Values: surface energy and band gap of 10 films that contain calcium, obtained from PBEsol calculations run in FLEUR.

```
crystal,crystal structure,film,surface energy (J/m²),band gap (eV)
CaCd3(111),Cu3Au type,13.2 Å,0.57,0.000
CaMg2Sb2(0001),P-3m1,22.4 Å,0.58,1.015
Ca2P(10-11),R-3m,3.5 Å,0.60,0.000
CaCd(110),CsCl type,16.0 Å,0.71,0.000
CaO(001),rock salt,7.2 Å,0.74,3.147
CaLaCd2(110),Heusler,8.1 Å,0.83,0.000
BaCaS2(11-20),R-3m,6.3 Å,0.84,1.452
Ca2HN(10-10),P-3m1,15.0 Å,0.87,0.763
CaBe2Ge2(110),P4/nmm,8.0 Å,1.06,0.000
CaPd2Si2(100),I4/mmm,8.3 Å,1.34,0.000
```

The surface energy ranges from 0.57 J/m² for CaCd3(111) to 1.34 J/m² for CaPd2Si2(100). Here band gap and surface energy vary without a clear connection.